### Computed substitution energy and density of states near the Fermi level for a set of niobium-doped crystals

In this example we consider 16 niobium-doped crystals. For each of them the substitution energy and density of states near the Fermi level were calculated at the PBE level using Quantum ESPRESSO 7.5, and the results are collected in the following table.

```
crystal     crystal structure                                                                 defect  substitution energy (eV)  DOS within 0.4 eV of the Fermi level (states/eV per atom)
CrC                 rock salt                                             Nb-doped, cell of 32 atoms                    -0.747                                                       0.79
HfWCN                    P3m1                                             Nb-doped, cell of 36 atoms                     0.063                                                       0.37
Hf2TaWC3                  R3m                                             Nb-doped, cell of 28 atoms                     0.153                                                       0.47
TaB2                   P6/mmm  Nb-doped, +0.75% biaxial strain in the (0001) plane, cell of 24 atoms                    -0.300                                                       0.32
HfTiSi4                  F222                                             Nb-doped, cell of 36 atoms                    -0.142                                                       0.33
Ta3CN2                  P-6m2                                             Nb-doped, cell of 24 atoms                    -0.040                                                       0.40
ZrTa2WC4                 Cmmm                                             Nb-doped, cell of 32 atoms                    -1.327                                                       0.32
HfTi2N3                 P-3m1                                             Nb-doped, cell of 24 atoms                     1.274                                                       0.39
Ti6Al16Ir7              Fm-3m                                             Nb-doped, cell of 29 atoms                     0.015                                                       0.39
Zr2BC                    R-3m                                             Nb-doped, cell of 28 atoms                    -0.080                                                       0.37
Ti2MoSi6                 C222                                             Nb-doped, cell of 36 atoms                    -0.196                                                       0.32
MoSi2                    Fmmm   Nb-doped, +0.75% biaxial strain in the (110) plane, cell of 27 atoms                     0.136                                                       0.18
MoN                  P6_3/mmc                                             Nb-doped, cell of 32 atoms                    -1.416                                                       0.43
Hf2Ti2C3N                R-3m                                             Nb-doped, cell of 32 atoms                     0.344                                                       0.18
TiN                    I4/mmm   Nb-doped, +2.25% biaxial strain in the (001) plane, cell of 32 atoms                     1.345                                                       0.45
WN                    WC type                                             Nb-doped, cell of 36 atoms                    -2.310                                                       0.52
```

It is useful to divide the table into two groups. For the 3 crystals that contain silicon, the mean density of states near the Fermi level is 0.28 states/eV per atom. For the other crystals it is 0.42 states/eV per atom. The density of states near the Fermi level does not follow the substitution energy in any clear way here.